Notes on crystals that contain zinc: mean nearest-neighbour distance and density

The table below covers 11 crystals that contain zinc. Its columns give the mean nearest-neighbour distance and density. None of these values was measured. They come from PBE calculations in SIESTA 5.4.2. The mean atomic mass is not a calculated result. It follows from the formula.

```
crystal            mean nearest-neighbour distance (Å)  density (g/cm³)  mean atomic mass (u)
HfZn2SnO6 (R3)                                  2.0455              7.3                    52
ZnSiBi2 (R3m)                                   2.7384              6.5                   128
ZnCuO2 (P4/mmm)                                 2.0231              6.4                    40
ZnIn2SnO6 (P-6m2)                               2.0741              6.3                    51
ZnCdSiGeO6 (R3)                                 1.9018              6.3                    37
Zn3Hg5SeS7 (P3m1)                               2.4991              6.2                    94
ZnGeO3 (Cm)                                     1.8689              5.4                    37
Zn4CdSe5 (I-4m2)                                2.4979              5.2                    77
Mg5Zn5Ag2 (Pm)                                  2.8325              5.1                    55
NaVZnO4 (Cmcm)                                  1.8400              3.9                    29
NaZnCO3F (P-6m2)                                1.6548              3.4                    24
```

Compare the mean nearest-neighbour distance with the mean atomic mass. On the whole, a larger mean nearest-neighbour distance comes with a higher mean atomic mass. Compare Mg5Zn5Ag2 with Zn3Hg5SeS7. The mean nearest-neighbour distance is 2.8325 Å for Mg5Zn5Ag2 and 2.4991 Å for Zn3Hg5SeS7. By the tendency, you would expect the opposite of what we find: the mean atomic mass of Mg5Zn5Ag2 is lower, 55 u against 94 u. The largest mean nearest-neighbour distance belongs to Mg5Zn5Ag2 (2.8325 Å). The smallest mean nearest-neighbour distance belongs to NaZnCO3F (1.6548 Å).

Calculations like these do not tell us whether all of these crystals can be made. Some exist only on paper.